Band gap, ionisation energy and electron affinity of single layers

The table lists band gap, ionisation energy and electron affinity for 12 single layers. All values were calculated with revPBE+D3(BJ) in Quantum ESPRESSO 7.5. The crystal structures had been relaxed with a different method, PBE+D3(BJ), before these calculations.

```
crystal   band gap (eV)  ionisation energy (eV)  electron affinity (eV)
MgCl2              6.23                     8.2                   1.945
CdCl2              4.07                     7.9                   3.850
SnO                3.13                     5.3                   2.190
TeO2               2.61                     5.9                   3.269
GaS                2.60                     6.2                   3.570
GaSe               2.12                     5.7                   3.615
InSe               1.73                     5.9                   4.177
InTe               1.71                     5.4                   3.663
SnSeS              0.98                     6.0                   5.053
Bi2Te2Se           0.96                     5.3                   4.309
Sb2Te3             0.79                     4.8                   4.001
Sb2Se3             0.64                     5.3                   4.662
```

Where the band gap is larger, the ionisation energy is usually higher as well. Compare SnO (band gap 3.13 eV, ionisation energy 5.3 eV) with SnSeS (band gap 0.98 eV, ionisation energy 6.0 eV). SnO has the larger band gap, yet the lower ionisation energy. Averaged over the 4 crystals that contain tellurium, the ionisation energy is 5.3 eV. Over the remaining crystals it is 6.3 eV.